We report the volume per atom and density of 15 crystals of space group Pm-3m, calculated at the BLYP level with VASP. The column for mean atomic mass is taken from the formula and is not a result of the calculations.

| crystal | volume per atom (Å³) | density (g/cm³) | mean atomic mass (u) |
|---|---|---|---|
| Na | 41.0 | 0.93 | 22.99 |
| Ti3AlC | 15.1 | 4.03 | 36.52 |
| Ca | 45.5 | 1.46 | 40.08 |
| Cr | 13.3 | 6.51 | 52.00 |
| Mn | 12.4 | 7.36 | 54.94 |
| Ge | 21.9 | 5.51 | 72.63 |
| Nb | 21.1 | 7.32 | 92.91 |
| Ru | 16.7 | 10.05 | 101.07 |
| Cd | 30.3 | 6.16 | 112.41 |
| Sn | 32.0 | 6.17 | 118.71 |
| Ta | 21.6 | 13.94 | 180.95 |
| W | 19.2 | 15.90 | 183.84 |
| Pt | 19.3 | 16.78 | 195.08 |
| Tl | 38.7 | 8.78 | 204.38 |
| Pb | 37.4 | 9.20 | 207.20 |

Pt shows the highest density of the set (16.78 g/cm³). At the other end lies Na, with 0.93 g/cm³. In broad terms, the density tends to be higher where the mean atomic mass is higher.

Cd and Mn run counter to this tendency. The mean atomic mass of Cd (112.41 u) exceeds that of Mn (54.94 u), whereas the density of Cd (6.16 g/cm³) is lower than that of Mn (7.36 g/cm³). That Cd is less dense than Mn while having heavier atoms follows from the space they occupy: the volume per atom is 30.3 Å³ for Cd and 12.4 Å³ for Mn. Likewise, Tl exceeds Ta in mean atomic mass, with a higher value of 204.38 u against 180.95 u, whilst its density of 8.78 g/cm³ is lower than the 13.94 g/cm³ obtained for Ta. Although its atoms are heavier, Tl is the less dense of the two because they occupy more space, with a volume per atom of 38.7 Å³ against 21.6 Å³ for Ta.